### Maximum atomic spin moment and density of states near the Fermi level in crystals of three elements

The table lists the maximum atomic spin moment and density of states near the Fermi level of 16 crystals of three elements, calculated with PBEsol+SOC in VASP. Structural relaxation preceded the calculations and was carried out with PBEsol. The mean atomic mass is not a result of the calculations but follows directly from the chemical formula.

```
crystal	mean atomic mass (u)	max. spin moment of an atom (μB)	DOS within 0.2 eV of the Fermi level (states/eV per atom)
Co2NiAg (P4/mmm)	71	1.722	1.4
MnAlGe (P4/nmm)	52	1.793	0.6
FeCo2Pt (P4/mmm)	92	2.706	1.1
RbMnP (P4/nmm)	57	1.662	0.8
TiAlAg6 (Pmm2)	90	0.346	0.5
SmB5C (P4mm)	31	5.455	1.2
YFe2Ge2 (I4/mmm)	69	0.553	1.0
Co6NiPd (Pmm2)	65	1.675	1.0
Co6PdRu (Pmm2)	70	1.654	1.1
NdCuO3 (cubic perovskite)	51	2.792	1.3
MnCo2Pb (Heusler)	95	3.226	0.4
Co2NiRh (Pmm2)	70	1.756	1.0
RbMnBi (P4/nmm)	116	4.003	0.7
CaRh2O6 (P-31m)	38	0.473	0.8
Gd2CuO4 (I4/mmm)	63	6.730	0.1
SmCuO3 (cubic perovskite)	52	5.066	1.5
```

The maximum atomic spin moment of Gd2CuO4, 6.730 μB, is the largest maximum atomic spin moment in the set. At the other end lies TiAlAg6, with 0.346 μB. The table reveals no consistent connection between maximum atomic spin moment and mean atomic mass. The mean maximum atomic spin moment is 4.863 μB among the 3 crystals that contain copper and 2.079 μB among the remainder.